We calculate the formation energy and density of 14 crystals of three elements with optB88-vdW in CP2K 2026.2, and the following table reports the results. The calculations do not produce the mean atomic mass. We obtain it from the formula.

| crystal | structure | formation energy (eV/atom) | mean atomic mass (u) | density (g/cm³) |
|---|---|---|---|---|
| Si6GeC5 | P3m1 | -0.06 | 25 | 3.280 |
| Si4SnC5 | Cm | 0.02 | 29 | 4.200 |
| BaGeCl4 | P4/nmm | -1.96 | 59 | 3.564 |
| AlGaSe3 | Imma | -0.53 | 67 | 4.891 |
| SiGeSn2 | Pmm2 | 0.13 | 85 | 4.796 |
| In2TeS | Ima2 | -0.42 | 97 | 5.328 |
| Hf2TiSe6 | P-3m1 | -1.32 | 98 | 6.581 |
| Ga2Ge2Te5 | Cm | -0.12 | 103 | 5.721 |
| Pt3SnSe8 | C2/m | -0.37 | 111 | 7.932 |
| CdSnSb2 | I-42d | -0.02 | 119 | 5.346 |
| ReMo3Te8 | Pmm2 | -0.05 | 125 | 7.617 |
| In6BiSb5 | P-4m2 | -0.08 | 126 | 5.540 |
| Sn3Pb5Se8 | P2/m | -0.57 | 126 | 6.929 |
| Ba2Bi2Te5 | P-3m1 | -0.67 | 148 | 6.054 |

Crystals with a higher density mostly have a higher mean atomic mass as well. Compare Pt3SnSe8 with Ba2Bi2Te5. The density of Pt3SnSe8 is higher (7.932 g/cm³ against 6.054 g/cm³), while its mean atomic mass is lower (111 u against 148 u). Although the atoms of Ba2Bi2Te5 weigh more than those of Pt3SnSe8, Ba2Bi2Te5 has the lower density. Its atoms occupy more space, 40.6 Å³ against 23.3 Å³, and this outweighs their greater mass.